Germanium vacancies in crystals that contain germanium compared by outward shift of the neighbours and maximum shift of a host atom

This entry collects calculated values of the outward shift of the neighbours and maximum shift of a host atom for 15 germanium vacancies in crystals that contain germanium. All calculations were carried out in GPAW at the PBEsol level.

```
crystal     crystal structure                                                                  defect  mean outward shift of neighbours (Å)  max. shift of a host atom (Å)
Si3Ge                     R3m  Ge vacancy, +1.5% biaxial strain in the (0001) plane, cell of 27 atoms                                -0.246                          0.261
SiGe15                     Pm                            Ge vacancy (site 15 of 15), cell of 31 atoms                                -0.365                          0.454
Si7Ge5                     Cm                              Ge vacancy (site 5 of 5), cell of 23 atoms                                -0.189                          0.602
Si2Ge                    C2/m                                            Ge vacancy, cell of 35 atoms                                -0.239                          0.292
Ge4TeSe3                  R3m                              Ge vacancy (3-fold site), cell of 31 atoms                                 0.104                          0.156
Si5Ge3                     Cm                              Ge vacancy (site 2 of 3), cell of 31 atoms                                -0.324                          0.401
SiGe2Sn                  P3m1                    Ge vacancy (next to 1 Si and 3 Sn), cell of 31 atoms                                -0.487                          0.536
SiGe9                     R3m                              Ge vacancy (site 1 of 9), cell of 29 atoms                                -0.373                          0.432
GeH                         –                                     Ge vacancy, sheet, cell of 35 atoms                                -2.535                          2.750
SiGe4                    Imm2                              Ge vacancy (site 3 of 5), cell of 29 atoms                                -0.527                          0.976
ZnGeN2                    R3m  Ge vacancy, −0.8% biaxial strain in the (0001) plane, cell of 27 atoms                                 0.260                          0.404
Si2Ge3SnN8                 C2                              Ge vacancy (site 1 of 2), cell of 27 atoms                                 0.118                          0.482
Ge3Sn                  P6_3mc                             Ge vacancy (next to 4 Ge), cell of 31 atoms                                -0.582                          2.063
Si3Ge2                   R-3m                             Ge vacancy (next to 4 Ge), cell of 29 atoms                                -0.463                          0.494
Ge                    diamond                                            Ge vacancy, cell of 53 atoms                                -0.426                          0.426
```

- Of all entries, the outward shift of the neighbours is largest for the Ge vacancy in ZnGeN2 and smallest for the Ge vacancy in GeH, the values being 0.260 Å and -2.535 Å respectively.
- A tendency can be seen for the outward shift of the neighbours to be smaller in those crystals whose maximum shift of a host atom is larger.
- An exception is the Ge vacancy in Si7Ge5 compared with the Ge vacancy in Ge: its maximum shift of a host atom is larger, 0.602 Å against 0.426 Å, yet its outward shift of the neighbours, -0.189 Å, is larger than the -0.426 Å of the Ge vacancy in Ge.